We ran PBE calculations in GPAW 26.7.0 on 6 crystals with the rock-salt structure, and the table shows the resulting densities of states near the Fermi level. Before these calculations, all structures were relaxed with r2SCAN. The mean atomic mass in the table was not calculated but simply worked out from each formula.

```
crystal  DOS within 0.2 eV of the Fermi level (states/eV per atom)  mean atomic mass (u)
SiC                                                            0.1                  20.0
NbN                                                            0.5                  53.5
CdO                                                            0.0                  64.2
YSe                                                            0.5                  83.9
InAs                                                           0.6                  94.9
LaTe                                                           0.7                 133.3
```

The density of states near the Fermi level and the mean atomic mass broadly move together here, with a higher density of states near the Fermi level typically paired with a higher mean atomic mass. The tendency does not hold for SiC and CdO. Although the density of states near the Fermi level of SiC is higher (0.1 states/eV per atom against 0.0 states/eV per atom), its mean atomic mass is lower than that of CdO (20.0 u against 64.2 u). LaTe shows the highest density of states near the Fermi level in this set, 0.7 states/eV per atom, and CdO the lowest, 0.0 states/eV per atom.